### Calculated minimum direct gaps of crystals that contain boron

Calculated values of minimum direct gaps are reported here for 16 crystals that contain boron. They were obtained with VASP at the G0W0@PBE level. The structures employed here were taken from earlier relaxations performed with PBE. Unlike the other columns, the mean atomic mass is obtained from the formula alone and not from the calculations.

| crystal | mean atomic mass (u) | minimum direct gap (eV) |
|---|---|---|
| Al2GaBN4 (Pm) | 23.8 | 4.69 |
| Al2BAs2P (Imm2) | 40.9 | 1.42 |
| B4SbAs2P (Pmm2) | 43.2 | 1.33 |
| Al3BP2N2 (Pm) | 22.7 | 1.64 |
| Al3BAs4 (P-4m2) | 48.9 | 1.52 |
| Ga3BAs4 (P-43m) | 65.0 | 1.18 |
| ScBO3 (R-3c) | 20.8 | 6.93 |
| ScAl3B2N6 (P3m1) | 19.3 | 4.61 |
| Al2BN3 (Immm) | 17.8 | 4.47 |
| AlB3P4 (P-43m) | 22.9 | 1.69 |
| AlGaBAs3 (P3m1) | 55.4 | 0.73 |
| BC2N (Pmm2) | 12.2 | 3.31 |
| GaBP2 (P3m1) | 35.6 | 1.71 |
| NaBe2BO3F2 (R32) | 15.3 | 8.79 |
| AlBN2 (R3m) | 16.5 | 5.52 |
| K2ZrAlBO6 (R3m) | 27.6 | 5.26 |

The minimum direct gap and the mean atomic mass are inversely correlated in this set: a larger minimum direct gap is mostly accompanied by a lower mean atomic mass. The trend does not hold for ScBO3 and BC2N. The minimum direct gap is larger for ScBO3 (6.93 eV) than for BC2N (3.31 eV), but the mean atomic mass of ScBO3, 20.8 u, is higher than the 12.2 u of BC2N. K2ZrAlBO6 and Al3BP2N2 also run counter to the trend: although the minimum direct gap of K2ZrAlBO6 is larger (5.26 eV compared with 1.64 eV), its mean atomic mass, at 27.6 u, is higher than that of Al3BP2N2, at 22.7 u. The 3 crystals that contain oxygen have a mean minimum direct gap of 6.99 eV, compared with 2.60 eV for the remainder.